Calculated volume per atom, density and band gap of crystals of space group I-42m

The volume per atom, density and band gap given here for 8 crystals of space group I-42m are calculated values (r2SCAN, VASP). Mean atomic masses were computed from the formula of each crystal and are not results of the calculations.

```json
[
  {"crystal": "Ga4AsP3", "volume per atom (Å³)": 20.84, "mean atomic mass (u)": 55.84, "density (g/cm³)": 4.45, "band gap (eV)": 1.7},
  {"crystal": "Ga3BAs4", "volume per atom (Å³)": 20.15, "mean atomic mass (u)": 64.96, "density (g/cm³)": 5.35, "band gap (eV)": 1.2},
  {"crystal": "Cd3HgTe4", "volume per atom (Å³)": 35.31, "mean atomic mass (u)": 131.03, "density (g/cm³)": 6.16, "band gap (eV)": 0.7},
  {"crystal": "B4Bi3P", "volume per atom (Å³)": 17.91, "mean atomic mass (u)": 87.64, "density (g/cm³)": 8.13, "band gap (eV)": 0.6},
  {"crystal": "Ga3InAs4", "volume per atom (Å³)": 24.09, "mean atomic mass (u)": 77.96, "density (g/cm³)": 5.37, "band gap (eV)": 0.6},
  {"crystal": "Ga4P3N", "volume per atom (Å³)": 17.63, "mean atomic mass (u)": 48.23, "density (g/cm³)": 4.54, "band gap (eV)": 1.2},
  {"crystal": "Ga4SbAs3", "volume per atom (Å³)": 24.19, "mean atomic mass (u)": 78.18, "density (g/cm³)": 5.37, "band gap (eV)": 0.6},
  {"crystal": "Ga4As3P", "volume per atom (Å³)": 22.09, "mean atomic mass (u)": 66.83, "density (g/cm³)": 5.03, "band gap (eV)": 1.3}
]
```

A larger band gap is mostly accompanied by a lower density in this table. One deviation concerns Cd3HgTe4 and Ga3InAs4: with 0.7 eV against 0.6 eV, Cd3HgTe4 has the larger band gap, yet its density, 6.16 g/cm³, is higher than the 5.37 g/cm³ of Ga3InAs4. For the 4 crystals that contain phosphorus, the mean band gap is 1.2 eV. For the remaining crystals it is 0.8 eV.